We calculated the degree of spin polarisation near the Fermi level and density of states near the Fermi level of 7 crystals with the cubic perovskite structure that contain oxygen with PBE, using Quantum ESPRESSO 7.5, and collect the results here. The structures used here come from an earlier relaxation with PBEsol.

\begin{tabular}{lrr}
\hline
crystal & degree of spin polarisation (\%) & DOS within 0.2 eV of the Fermi level (states/eV per atom) \\
\hline
SrRuO3 & 1 & 0.497 \\
RuPbO3 & 9 & 0.528 \\
YVO3 & 23 & 0.544 \\
SrFeO3 & 27 & 0.216 \\
BiFeO3 & 61 & 0.520 \\
LaFeO3 & 62 & 0.469 \\
LaCoO3 & 77 & 0.777 \\
\hline
\end{tabular}

The degree of spin polarisation near the Fermi level spans from 1 % for SrRuO3 to 77 % for LaCoO3. Across the table, the degree of spin polarisation near the Fermi level does not follow the density of states near the Fermi level in any obvious way. With almost equal density of states near the Fermi level (0.528 states/eV per atom for RuPbO3, 0.520 states/eV per atom for BiFeO3), these two still differ clearly in degree of spin polarisation near the Fermi level: 9 % against 61 %.